Every value in the table below is a calculated one: MACE was used with MACE-MPA-0 to obtain the lattice parameter a, shear modulus and transverse speed of sound of 12 crystals with the fluorite structure.

| crystal | a (Å) | shear modulus (GPa) | transverse speed of sound (km/s) |
|---|---|---|---|
| NiAs2 | 5.90 | 21 | 1.753 |
| SrCl2 | 7.03 | 14 | 2.111 |
| CoSi2 | 5.38 | 73 | 3.852 |
| AuO2 | 5.04 | 60 | 2.249 |
| NiSi2 | 5.45 | 50 | 3.250 |
| VH2 | 4.21 | 75 | 3.990 |
| NbH2 | 4.55 | 57 | 2.932 |
| NbO2 | 5.05 | 62 | 3.095 |
| CrH2 | 4.11 | 72 | 3.725 |
| SrI2 | 8.05 | 5 | 1.027 |
| BaF2 | 6.30 | 23 | 2.201 |
| ZrO2 | 5.16 | 82 | 3.707 |

As a rule, though not without exceptions, the crystals whose transverse speed of sound is higher also have a higher shear modulus. Look at CoSi2 and ZrO2 to see that the rule is not strict: CoSi2 has a higher transverse speed of sound (3.852 km/s against 3.707 km/s), but a lower shear modulus (73 GPa against 82 GPa). The mean transverse speed of sound is 3.549 km/s for the 3 crystals that contain hydrogen and 2.583 km/s for all other crystals in the table. At one end of the range is VH2, whose transverse speed of sound is highest in the table at 3.990 km/s, and at the other end is SrI2, whose transverse speed of sound is lowest, at 1.027 km/s.